Minimum direct gaps of crystals that contain tellurium

The calculations cover 11 crystals that contain tellurium. They were run with AM05 in VASP 6.6.1. The table collects the resulting minimum direct gaps. Before these calculations, all structures had been relaxed with PBE. Mean atomic mass needs no calculation of the crystal. The formula fixes it.

```
crystal	structure	minimum direct gap (eV)	mean atomic mass (u)
LiYTeSe	P3m1	1.8	75.60
Ge2TeS	Cm	0.7	76.23
LiInTeSe	P3m1	0.5	82.08
Sc2GeTe3Se	Imm2	0.4	89.19
Ge2SnTe2S	Cm	0.6	91.87
TeSe2	P4_32_12	0.9	95.18
Ge5SnTe4Se2	Cm	0.6	95.85
GeTe	R3m	0.7	100.11
Cs2LaYZn2Te6	C2/m	1.5	115.83
BaZrAg2Te4	Cmm2	1.5	119.34
Pb4TeS3	C2/m	0.6	131.57
```

LiYTeSe has the largest minimum direct gap here, 1.8 eV. Sc2GeTe3Se has the smallest, 0.4 eV. In this table, knowing the mean atomic mass of a crystal tells us little about its minimum direct gap.

Keep one limit in mind. Such calculations cannot show that every crystal here can be made. Some have only been described on paper.